### Exercise: maximum atomic spin moment and density of states near the Fermi level for a set of crystals that contain silver

Consider the following 9 crystals that contain silver. Their maximum atomic spin moment and density of states near the Fermi level were calculated using VASP at the LDA level, and the results are given in the table. It should be borne in mind that the atomic positions and cell shapes come from a prior relaxation with PBEsol. The mean atomic mass is not a result of the calculations. It follows directly from the chemical formula.

| crystal | max. spin moment of an atom (μB) | DOS within 0.2 eV of the Fermi level (states/eV per atom) | mean atomic mass (u) |
|---|---|---|---|
| CoCuAg2 (P4mm) | 1.5 | 0.94 | 84.6 |
| Co2CuAg3Sn2 (Amm2) | 1.0 | 0.85 | 92.8 |
| Co3Ag (P-6m2) | 1.5 | 0.97 | 71.2 |
| Mn3Zn4Ag (Cmmm) | 2.7 | 0.73 | 66.8 |
| Fe2CoAg (Cmmm) | 2.6 | 0.70 | 69.6 |
| Co2CuAg3Sn2 (P-4m2) | 0.2 | 0.74 | 92.8 |
| CoAgMo6 (Pm-3) | 0.0 | 1.23 | 92.8 |
| Co3Ag3Sn2 (R-3m) | 1.4 | 1.26 | 92.2 |
| Co2Cu3Ag (Pm) | 1.5 | 0.90 | 69.4 |

As a general tendency, where the maximum atomic spin moment is larger, the mean atomic mass is lower. This does not hold for every pair. Although the maximum atomic spin moment of Fe2CoAg (2.6 μB) is larger than that of Co2Cu3Ag (1.5 μB), the mean atomic mass of Fe2CoAg is higher: 69.6 u against 69.4 u. The maximum atomic spin moment is largest for Mn3Zn4Ag (2.7 μB) and smallest for CoAgMo6 (0.0 μB).